Density, density of states near the Fermi level and Fermi velocity of selected crystals that contain boron

Using vdW-DF-C09 within SIESTA 5.4.2, we calculated the density, density of states near the Fermi level and Fermi velocity of 8 crystals that contain boron. The results are collected in the table.

| crystal | density (g/cm³) | DOS within 0.2 eV of the Fermi level (states/eV per atom) | mean Fermi velocity (×10⁵ m/s) |
|---|---|---|---|
| CrB (Cmcm) | 6.4 | 0.66 | 3.404 |
| ZrHfB2 (P4/mmm) | 8.5 | 0.56 | 6.587 |
| MoB (Cmcm) | 8.6 | 0.44 | 5.821 |
| InBSbAs (R3m) | 6.2 | 0.34 | 8.956 |
| BSbP2 (P3m1) | 4.5 | 0.25 | 11.777 |
| BSbN2 (R3m) | 6.1 | 0.24 | 5.004 |
| BSbAsP (R3m) | 5.3 | 0.23 | 12.625 |
| GaBPN (P3m1) | 4.0 | 0.16 | 11.956 |

Of all entries, MoB shows the highest density, 8.6 g/cm³, whereas the density of GaBPN, 4.0 g/cm³, is the lowest. A higher density of states near the Fermi level is, for the most part, accompanied by a higher density. A counterexample is given by CrB and MoB. With a density of states near the Fermi level of 0.66 states/eV per atom, CrB exceeds MoB (0.44 states/eV per atom) in this respect, but its density, 6.4 g/cm³, is lower than the 8.6 g/cm³ found for MoB. The mean density is 4.6 g/cm³ for the 3 crystals that contain phosphorus and 7.2 g/cm³ for all others.